The table below lists the elastic constant C33, elastic constant C13 and Young's modulus of 12 crystals of two elements, all calculated with PET-OMat-S+D3(BJ) in UPET 0.3.1.

| crystal | C33 (GPa) | C13 (GPa) | Young's modulus (GPa) |
|---|---|---|---|
| CO2 (P4_12_12) | 236 | 48.9 | 319.83 |
| Ge3N4 (P6_3/m) | 399 | 84.9 | 205.68 |
| ZrO2 (P4_2/nmc) | 286 | 60.5 | 197.28 |
| Sn3N4 (P31c) | 157 | 64.8 | 110.86 |
| Al2S3 (P-3m1) | 56 | 12.2 | 73.63 |
| ZrS2 (CdI2 type) | 53 | 11.4 | 67.56 |
| CdP2 (I4_122) | 107 | 40.0 | 62.83 |
| GeO2 (P4_12_12) | 39 | 13.6 | 50.74 |
| Bi2S3 (R-3m) | 39 | 21.2 | 48.61 |
| SnSe2 (CdI2 type) | 30 | 18.6 | 44.87 |
| InS (P-6m2) | 40 | 12.7 | 44.38 |
| MgBr2 (CdI2 type) | 34 | 9.8 | 32.12 |

In most cases, a crystal with a higher elastic constant C33 also has a higher Young's modulus. Against this trend, InS has a higher elastic constant C33 than GeO2 (40 GPa and 39 GPa), but a Young's modulus that is lower, 44.38 GPa as opposed to 50.74 GPa. Taken on their own, the 3 crystals that contain oxygen give a mean Young's modulus of 189.28 GPa, against 76.73 GPa for the rest. The Young's modulus spans from 32.12 GPa for MgBr2 up to 319.83 GPa for CO2.